Below you will find 14 crystals that contain barium, together with their band gap and effective electron mass. These numbers were calculated using FLEUR MaX-R8.1 and PBE. Note for beginners: the structures were not relaxed with the same method. That step was done beforehand with PBEsol. The mean atomic mass is fixed by the formula alone, so it does not depend on the calculations.

```
crystal        structure  mean atomic mass (u)  band gap (eV)  electron mass (mₑ)
BaHF        half-Heusler                  52.4            3.8               1.588
Ba2TaAlO6          Fm-3m                  57.9            3.7               0.862
BaSrHf2O6           Cmmm                  67.8            3.7               0.479
BaSrZrSnO6          Pmmm                  53.1            3.6               0.404
BaSb2O6            P-31m                  53.0            3.1               0.438
BaCaO2             P-6m2                  52.4            2.7               0.648
Ba2TaBiO6            R-3                  76.1            2.6               0.495
BaS            rock salt                  84.7            2.2               0.442
Ba2TaSbO6            R-3                  67.3            1.8               0.469
BaTe           rock salt                 132.5            1.6               0.367
Ba4S3O             Pm-3m                  82.7            1.5               0.448
BaMg2Sb2           P-3m1                  85.9            0.9               0.323
BaInAs              P3m1                 109.0            0.5               0.458
Ba3Pb2O7          I4/mmm                  78.2            0.4               0.326
```

The band gap ranges from 0.4 eV for Ba3Pb2O7 up to 3.8 eV for BaHF. The band gap and the mean atomic mass tend to move in opposite directions in this table, although not without exception. Compare BaTe with Ba3Pb2O7. Although BaTe has the larger band gap of the two (1.6 eV and 0.4 eV), its mean atomic mass of 132.5 u is higher than the 78.2 u of Ba3Pb2O7.